### Films that contain gallium and their ionisation energy, electron affinity and band gap

Below you'll find the ionisation energy, electron affinity and band gap of 7 films that contain gallium. Everything was calculated in GPAW at the HSE06@PBE level. All structures had already been relaxed with PBE before these calculations.

```
crystal         crystal structure    film  ionisation energy (eV)  electron affinity (eV)  band gap (eV)
NbGaO4(100)                  Cmmm  13.1 Å                    8.69                   5.578          3.115
Al5GaN6(10-10)               P31m   4.7 Å                    6.27                   3.165          3.109
AgGaS2(110)                 I-42d   6.1 Å                    6.81                   3.873          2.939
GaN(110)              zinc blende   9.7 Å                    6.65                   4.031          2.616
AlGaS3(001)                  C2/m  13.8 Å                    7.18                   4.825          2.359
GaInP2(11-20)                 R3m   8.1 Å                    5.70                   3.659          2.041
GaAs(10-10)              wurtzite  14.1 Å                    5.24                   3.993          1.243
```

There's a general trend here: the larger the electron affinity, the higher the ionisation energy, more or less. GaAs(10-10) and Al5GaN6(10-10) don't follow the trend. The electron affinity of GaAs(10-10) is 3.993 eV, that of Al5GaN6(10-10) 3.165 eV, yet GaAs(10-10) has the lower ionisation energy: 5.24 eV against 6.27 eV.